**Mean nearest-neighbour distance, minimum direct gap and density across a set of crystals that contain silicon**

The workflow computed mean nearest-neighbour distance, minimum direct gap and density for 9 crystals that contain silicon. It used revPBE as the method and SIESTA as the program. The results are collected in the following table. The mean atomic mass is not a calculated result. It follows directly from the chemical formula.

\begin{tabular}{lrrrr}
\hline
crystal & mean nearest-neighbour distance (Å) & minimum direct gap (eV) & density (g/cm³) & mean atomic mass (u) \\
\hline
RuSi (P2\_13) & 2.40 & 0.33 & 8.0 & 64.58 \\
Hf2SiPbO8 (I-4m2) & 1.92 & 1.65 & 7.7 & 60.02 \\
Hf3SiO8 (P-43m) & 1.92 & 4.23 & 8.9 & 57.63 \\
SiGe (Imm2) & 2.43 & 0.57 & 3.7 & 50.36 \\
Zr2SiPbO8 (I-4m2) & 1.92 & 1.65 & 5.8 & 45.48 \\
SnSiO4 (F-43m) & 1.69 & 2.25 & 2.5 & 35.13 \\
ZrSiO4 (Cmmm) & 1.88 & 1.31 & 4.7 & 30.55 \\
Si3GeO8 (R3m) & 1.64 & 4.43 & 2.1 & 23.74 \\
SiO2 (P6\_222) & 1.64 & 5.91 & 2.3 & 20.03 \\
\hline
\end{tabular}

As a rule, the mean nearest-neighbour distance is larger in crystals whose mean atomic mass is higher. The tendency does not hold for every pair. For Hf2SiPbO8, the mean atomic mass is higher than for SiGe (60.02 u and 50.36 u), but the mean nearest-neighbour distance is smaller (1.92 Å and 2.43 Å).

Volumes from revPBE are usually slightly larger than measured. As a result, the densities are slightly too low.